Density and mean nearest-neighbour distance of crystals of two elements

For 20 crystals of two elements, we calculated the density and mean nearest-neighbour distance with SevenNet-l3i5, using SevenNet. The results are collected in the table below.

| crystal | structure | density (g/cm³) | mean nearest-neighbour distance (Å) |
|---|---|---|---|
| SiO2 | I-4 | 1.997 | 1.6233 |
| SrLi | CsCl type | 2.050 | 3.6776 |
| TiCl2 | fluorite | 3.137 | 2.7332 |
| Al12Mo | Im-3 | 3.196 | 2.7314 |
| Ti8C5 | R-3m | 4.539 | 2.1163 |
| FeB4 | Pnnm | 4.643 | 1.7539 |
| BaTe | rock salt | 5.009 | 3.5280 |
| MgZn2 | cubic Laves | 5.092 | 2.7653 |
| AlCo | WC type | 5.655 | 2.4452 |
| In3Co | P4_2/mnm | 7.862 | 2.6274 |
| Fe5Ni | Cmmm | 7.991 | 2.4611 |
| RuGe | C2/m | 9.102 | 2.5368 |
| HfO2 | rutile | 9.158 | 2.0978 |
| TaGe3 | I4/mmm | 9.527 | 2.7356 |
| HfO2 | fluorite | 10.691 | 2.1979 |
| TaN | P-62m | 13.987 | 2.0938 |
| IrRu3 | P6_3/mmc | 14.599 | 2.6800 |
| WN | NiAs type | 16.191 | 2.1976 |
| PtRu | WC type | 16.554 | 2.7133 |
| NiIr3 | Cu3Au type | 19.348 | 2.6814 |

No systematic connection between the mean nearest-neighbour distance and the density is apparent in these results. The mean nearest-neighbour distance ranges from 1.6233 Å for SiO2 to 3.6776 Å for SrLi. For Al12Mo and IrRu3, the mean nearest-neighbour distance is nearly the same, 2.7314 Å and 2.6800 Å, whereas the density differs clearly, 3.196 g/cm³ compared with 14.599 g/cm³.